The values below were calculated, not measured. They cover distance to the site's neighbours and change in volume per atom for 9 indium-doped crystals and were obtained with PET-MAD-S 1.6+D3(BJ) in UPET 0.3.1.

| crystal | crystal structure | defect | mean distance to neighbours (Å) | change in volume (%) |
|---|---|---|---|---|
| AlAgO2 | P6_3/mmc | In-doped, cell of 32 atoms | 2.09 | 4.2 |
| SiC | P6_3mc | In-doped, cell of 32 atoms | 2.10 | 3.5 |
| WMoS4 | P-6m2 | In-doped, cell of 24 atoms | 2.55 | 3.2 |
| GaAlN2 | P3m1 | In-doped, cell of 32 atoms | 2.09 | 2.7 |
| MgGeAs2 | I-42d | In-doped, cell of 32 atoms | 2.60 | 1.2 |
| GaSe | P-6m2 | In-doped, cell of 32 atoms | 2.59 | 1.1 |
| CdO | wurtzite | In-doped, −1% biaxial strain in the (0001) plane, cell of 36 atoms | 2.07 | -0.2 |
| CsCdF3 | cubic perovskite | In-doped, cell of 40 atoms | 2.10 | -0.3 |
| Si3Ge6SnPb2 | P31m | In-doped, cell of 36 atoms | 2.57 | -0.8 |

No clear relation between distance to the site's neighbours and change in volume per atom was found in this table.